Shear modulus, lattice parameter a and maximum zone-centre phonon frequency without LO shift of crystals of space group R3m: Calculated Values

The table lists the shear modulus, lattice parameter a and maximum zone-centre phonon frequency without LO shift of 9 crystals of space group R3m, calculated with Tersoff in LAMMPS 22 Jul 2025.

| crystal | shear modulus (GPa) | a (Å) | max. phonon at Γ, no LO shift (cm⁻¹) |
|---|---|---|---|
| Si3Ge7 | 56.82 | 3.9505 | 499.5 |
| Si9C | 53.18 | 3.6841 | 1116.6 |
| Si7Ge3 | 53.84 | 3.8883 | 523.6 |
| Si9Ge5 | 55.05 | 3.8973 | 515.5 |
| Si13Ge | 52.38 | 3.8522 | 532.5 |
| SiGe9 | 57.81 | 3.9836 | 423.9 |
| Si11Ge3 | 53.19 | 3.8748 | 528.5 |
| Si9Ge | 52.66 | 3.8567 | 530.2 |
| Si5Ge9 | 56.85 | 3.9413 | 500.7 |

- SiGe9 has the highest shear modulus, 57.81 GPa, while Si13Ge has the lowest, 52.38 GPa.
- Crystals with a higher maximum zone-centre phonon frequency without LO shift mostly have a lower shear modulus.
- Si9C and Si13Ge run against this tendency: Si9C has the higher maximum zone-centre phonon frequency without LO shift (1116.6 cm⁻¹ against 532.5 cm⁻¹), yet its shear modulus is higher, 53.18 GPa against 52.38 GPa.